# Net spin moment per atom and degree of spin polarisation near the Fermi level of crystals that contain iron

8 crystals that contain iron listed. Their net spin moment per atom and degree of spin polarisation near the Fermi level were calculated with PBE, run in the unnamed code.

```
crystal    structure  net moment per atom (μB)  degree of spin polarisation (%)
Fe2O3           R-3c                       0.4                             98.7
FeCo2Ni4        R-3m                       1.2                             70.0
Fe2Co3Pt3        R3m                       1.5                             63.3
Mn3FeAs4          Pm                       0.7                             47.0
Fe3Se4          C2/m                       0.6                             43.6
Fe8CN          Fm-3m                       1.8                             30.8
Cr3Fe3Sn2      P-6m2                       0.9                             23.4
TiFeB2        Pmn2_1                       0.3                              3.3
```

Sorting by net spin moment per atom says little about degree of spin polarisation near the Fermi level here. For degree of spin polarisation near the Fermi level, Fe2O3 is at the top with 98.7 % and TiFeB2 at the bottom with 3.3 %.